### Computed minimum direct gap, ionisation energy and electron affinity of films that contain gallium

We consider 8 films that contain gallium. Their minimum direct gap, ionisation energy and electron affinity were computed in SIESTA 5.4.2 at the PBEsol level and are listed below. Each structure had first been relaxed with a different method, LDA.

| crystal | crystal structure | film | minimum direct gap (eV) | ionisation energy (eV) | electron affinity (eV) |
|---|---|---|---|---|---|
| Al2Ga5In3N10(11-20) | – | 8 Å, Al at the surface | 1.2 | 5.4 | 4.280 |
| GaInN2(11-20) | – | 8 Å, In at the surface | 0.9 | 5.3 | 4.404 |
| GaInSbAs(11-20) | P3m1 | 4.3 Å | 1.5 | 5.2 | 3.692 |
| GaP(10-10) | wurtzite | 9.9 Å | 1.5 | 5.1 | 3.796 |
| AlGa4As5(010) | Cm | 6.0 Å | 0.7 | 5.1 | 4.886 |
| GaAuTe2(11-20) | P3m1 | 8.8 Å | 1.0 | 4.9 | 4.060 |
| Sc2Ga5In3N10(11-20) | – | 8 Å, Sc at the surface | 1.6 | 4.1 | 2.543 |
| Y2Ga5In3N10(11-20) | – | 8 Å, Y at the surface | 1.4 | 3.5 | 2.101 |

On the whole, the electron affinity is smaller where the minimum direct gap is larger. This is a tendency, not a law. Not every pair follows this. GaInSbAs(11-20) has a minimum direct gap of 1.5 eV, and Y2Ga5In3N10(11-20) one of 1.4 eV. The electron affinity of GaInSbAs(11-20) is larger, however, at 3.692 eV compared with 2.101 eV. We may divide the table into two groups. The 5 crystals that contain indium have a mean electron affinity of 3.404 eV. The others have one of 4.247 eV.